This table contains 14 crystals that contain tungsten. Their formation energy, elastic constant C33, density and mean nearest-neighbour distance were not taken from experiment but calculated with MACE-MPA-0 in MACE.

```
crystal,structure,formation energy (eV/atom),C33 (GPa),density (g/cm³),mean nearest-neighbour distance (Å)
PtRuW6,P4/mmm,0.1186,304.62,18.6,2.78
Co3Pt2W5,P4/mmm,-0.0475,552.42,17.5,2.64
TaW2CN2,P3m1,-0.3422,547.38,15.6,2.18
TaW6N7,R-3,-0.1357,337.18,15.5,2.13
Ta2WN3,P-62m,-0.7939,498.33,14.8,2.04
CoRu2W,P4/mmm,-0.0171,399.04,13.7,2.66
TaNbRu3W,P4mm,-0.1267,335.81,13.4,2.70
HfVWC2,R3m,-0.3684,412.09,12.1,2.14
Co6WMo,P-6m2,-0.0634,497.11,11.4,2.49
Co4WMo3,P-6m2,0.2260,380.05,11.1,2.60
TiCuAgW,P4mm,0.1161,169.93,10.7,2.72
FeCo3Cu3W,P-4m2,0.1552,238.77,10.7,2.53
WSi2,I4/mmm,-0.3662,671.40,9.8,2.62
WGeC2,R3m,0.4671,309.70,9.4,1.98
```

Among the listed crystals, the elastic constant C33 of WSi2 is highest and that of TiCuAgW is lowest, with 671.40 GPa and 169.93 GPa respectively. In general, a higher elastic constant C33 goes with a lower formation energy in this table, although the relation does not hold for every pair. An exception to this tendency is Co3Pt2W5: its elastic constant C33 is higher than that of HfVWC2 (552.42 GPa against 412.09 GPa), yet its formation energy is higher (-0.0475 eV/atom against -0.3684 eV/atom). Ta2WN3 and Co6WMo have nearly the same elastic constant C33 (498.33 GPa and 497.11 GPa), but clearly different values of the formation energy (-0.7939 eV/atom and -0.0634 eV/atom).